### Comparison of crystals that contain oxygen by band gaps

The table lists band gaps for 16 crystals that contain oxygen, calculated with SCAN in GPAW 26.7.0. A prior relaxation with r2SCAN supplies the structures used here. The mean atomic mass is not a calculated result. It follows from the formula.

\begin{tabular}{lrrr}
\hline
crystal & structure & band gap (eV) & mean atomic mass (u) \\
\hline
La3TiO6 & P-62m & 0.00 & 56.06 \\
BaGeO3 & cubic perovskite & 0.00 & 51.59 \\
TiZnO3 & cubic perovskite & 0.00 & 32.25 \\
ZnCd2O3 & P-6m2 & 0.00 & 56.37 \\
InCuO & P4\_222 & 0.00 & 64.79 \\
InAuO & P4\_222 & 0.00 & 109.26 \\
MgCd3O4 & P-4m2 & 0.52 & 53.19 \\
CdTiO3 & cubic perovskite & 0.53 & 41.65 \\
TiWO5 & I4mm & 1.12 & 44.53 \\
LaAl2Cu3O6 & C2/m & 2.22 & 39.96 \\
LaCuO2 & R-3m & 2.80 & 58.61 \\
ZnO2 & Pa-3 & 2.87 & 32.46 \\
TiSnPb2O6 & R3m & 2.97 & 67.70 \\
GeO2 & P4\_12\_12 & 4.10 & 34.88 \\
LuY3Al2O9 & P31m & 4.63 & 42.64 \\
NaLaHfSnO6 & I-4 & 4.79 & 55.51 \\
\hline
\end{tabular}

With almost equal mean atomic masses (56.37 u and 55.51 u), ZnCd2O3 and NaLaHfSnO6 still differ clearly in band gap: 0.00 eV against 4.79 eV. The mean atomic mass and the band gap show no clear relation here. Splitting the table gives a mean band gap of 0.35 eV for the 3 crystals that contain cadmium and 1.96 eV for the rest.